**Crystals of space group P-3m1 that contain silicon: densities of states near the Fermi level**

This table gives calculated values of densities of states near the Fermi level for 7 crystals of space group P-3m1 that contain silicon. The calculations were done with PBEsol in GPAW 26.7.0. Note for beginners: the structures were not relaxed with the same method. That step was done beforehand with PBE. The mean atomic mass in the table is not a result of the calculations. It follows directly from the chemical formula.

```
crystal,DOS within 0.2 eV of the Fermi level (states/eV per atom),mean atomic mass (u)
ZnIr2Si2,0.32,101.20
Ni3PtSi2,0.55,71.22
Ni3IrSi2,0.41,70.74
Ni2Si3,0.45,40.33
AlCo2Si2,0.30,40.20
SrAl2Si2,0.15,39.55
Co2NiSi6,0.24,38.34
```

Broadly speaking, where the mean atomic mass is higher, the density of states near the Fermi level is higher as well. Not every pair follows this. The density of states near the Fermi level of ZnIr2Si2 (0.32 states/eV per atom) is lower than that of Ni2Si3 (0.45 states/eV per atom), even though ZnIr2Si2 has a higher mean atomic mass, 101.20 u against 40.33 u. Ni2Si3 and SrAl2Si2 have nearly the same mean atomic mass (40.33 u and 39.55 u), but their density of states near the Fermi level differs clearly: 0.45 states/eV per atom against 0.15 states/eV per atom. The highest density of states near the Fermi level in this table is that of Ni3PtSi2, 0.55 states/eV per atom, while the lowest is that of SrAl2Si2, 0.15 states/eV per atom.